Computed elastic constant C44, Poisson's ratio and density of states near the Fermi level for a set of elemental crystals

The table below collects the elastic constant C44, Poisson's ratio and density of states near the Fermi level for 10 elemental crystals. Every value comes from a PBE calculation carried out in the unnamed plane-wave code.

```
crystal     C44 (GPa)  Poisson's ratio  DOS within 0.2 eV of the Fermi level (states/eV per atom)
Ir (fcc)          257            0.238                                                       0.96
Cr (bcc)          102            0.288                                                       0.70
Ni (Fd-3m)         88            0.303                                                       2.08
Co (Fd-3m)         92            0.310                                                       1.12
Rh (hcp)           74            0.320                                                       1.73
Al (fcc)           35            0.323                                                       0.40
Rh (Fd-3m)         91            0.327                                                       2.02
Cu (fcc)           80            0.338                                                       0.31
Pd (Fd-3m)         65            0.346                                                       1.53
Ag (fcc)           42            0.363                                                       0.27
```

Of all entries, Ag has the highest Poisson's ratio, at 0.363, while Ir has the lowest Poisson's ratio, at 0.238. The elastic constants C44 and Poisson's ratios in the table broadly move in opposite directions, so that a crystal with a higher elastic constant C44 usually has a lower Poisson's ratio. An example that runs the other way is Rh (Fd-3m), whose elastic constant C44 of 91 GPa is higher than the 74 GPa of Rh (hcp), while its Poisson's ratio, 0.327, is higher than the 0.320 found for Rh (hcp). The crystals Cu and Al likewise depart from the tendency. Although Cu has the higher elastic constant C44 of the two, 80 GPa against 35 GPa for Al, it shows the higher Poisson's ratio, 0.338 against 0.323.